Single layers and their calculated band gap and effective hole mass

The table below collects the band gap and effective hole mass of 7 single layers, all of which were calculated at the HSE06+D3(BJ) level with the unnamed plane-wave code. Before these calculations, all structures were relaxed using r2SCAN+D3(BJ).

| crystal | band gap (eV) | hole mass (mₑ) |
|---|---|---|
| TiGeTe6 | 0.81 | 0.1 |
| Sn4Se7S | 1.49 | 0.3 |
| GeBiTe3 | 1.63 | 0.6 |
| ScSiSe3 | 2.18 | 0.3 |
| Ge3As2P | 2.31 | 1.3 |
| Pt2Sn3S10 | 2.59 | 0.6 |
| Sn2O3 | 2.86 | 0.9 |

- The effective hole mass spans the range from 0.1 mₑ for TiGeTe6 to 1.3 mₑ for Ge3As2P.
- On the whole, the effective hole mass and the band gap rise together: where the effective hole mass is larger, the band gap is usually larger too.
- One pair that goes against it is GeBiTe3 and ScSiSe3. Although GeBiTe3 has the larger effective hole mass, 0.6 mₑ compared with 0.3 mₑ, its band gap of 1.63 eV is smaller than the 2.18 eV of ScSiSe3.